Calculated formation energy and net spin moment per atom of crystals that contain iron

Using PBEsol as implemented in VASP, the formation energy and net spin moment per atom were calculated for 11 crystals that contain iron. The results are shown below. The mean atomic mass is taken from the formula, not computed in the calculations.

\begin{tabular}{lrrr}
\hline
crystal & mean atomic mass (u) & formation energy (eV/atom) & net moment per atom (μB) \\
\hline
CdFeSe2 (Cm) & 81.55 & -0.2024 & 0.00 \\
Fe3Co3Ni3Pd2Pt (Pm) & 77.36 & 0.0026 & 1.32 \\
Fe2NiRu (P4/mmm) & 67.86 & 0.1571 & 1.28 \\
Fe3PtB2 (Fmm2) & 64.04 & -0.2541 & 1.05 \\
MnFe4Co6Ni4Pd (Fmmm) & 60.82 & 0.0153 & 1.61 \\
FeNi2 (CdI2 type) & 57.74 & -0.0145 & 1.24 \\
MnAlFeNi (F-43m) & 49.11 & -0.2789 & 1.00 \\
FeCo3Ni4B4 (Amm2) & 42.55 & -0.3178 & 0.35 \\
Fe4O5 (Cmcm) & 33.71 & -1.0983 & 1.56 \\
Cr2FeO4 (spinel) & 31.98 & -1.7421 & 0.28 \\
FeSO4 (Cmcm) & 25.32 & -1.3139 & 0.67 \\
\hline
\end{tabular}

Of the crystals in the table, Fe2NiRu has the highest formation energy, 0.1571 eV/atom, and Cr2FeO4 the lowest, -1.7421 eV/atom. Crystals with a higher formation energy mostly have a higher mean atomic mass as well. Check MnFe4Co6Ni4Pd and CdFeSe2 for yourself. MnFe4Co6Ni4Pd has the higher formation energy (0.0153 eV/atom, against -0.2024 eV/atom for CdFeSe2), yet its mean atomic mass (60.82 u) is lower than that of CdFeSe2 (81.55 u). Of the crystals in the table, 3 contain oxygen. Their mean formation energy is -1.3848 eV/atom, compared with -0.1116 eV/atom for all the others.